# Comparing crystals that contain bromine by minimum optical phonon frequency and effective electron mass

Below you will find 10 crystals that contain bromine. Their minimum optical phonon frequency and effective electron mass were calculated with LDA, and CP2K was the program used.

| crystal | min. optical phonon at Γ (cm⁻¹) | electron mass (mₑ) |
|---|---|---|
| RbKIBr (R3m) | 66.4 | 0.32 |
| AlCuBr2Cl2 (Cm) | 55.7 | 0.36 |
| In2IBr (Amm2) | 14.3 | 0.18 |
| ZnCdBr2Cl2 (Cm) | 55.6 | 0.27 |
| Tl3I2Br (P4/mmm) | 17.1 | 0.26 |
| In2BrClO2 (Pmm2) | 51.3 | 0.26 |
| Ti2BrN2Cl (Pmm2) | 81.1 | 0.26 |
| RbPbBr3 (cubic perovskite) | -35.5 | 0.17 |
| La2I3Br3 (Amm2) | 51.9 | 0.89 |
| In2PBr (R3m) | 25.4 | 0.22 |

One trend stands out: when the minimum optical phonon frequency is higher, the effective electron mass is in most cases larger too. Looking closely, Ti2BrN2Cl and La2I3Br3 do not fit the pattern. The minimum optical phonon frequency is 81.1 cm⁻¹ for Ti2BrN2Cl and 51.9 cm⁻¹ for La2I3Br3, while the effective electron mass is 0.26 mₑ for Ti2BrN2Cl and 0.89 mₑ for La2I3Br3, so the effective electron mass of Ti2BrN2Cl is smaller.

Look for negative numbers in the table of phonon frequencies. Each one marks an imaginary frequency, and an imaginary frequency means the structure is not stable in this form. One caution: a calculation like this cannot show that all of these crystals can be made, and some of them exist only on paper.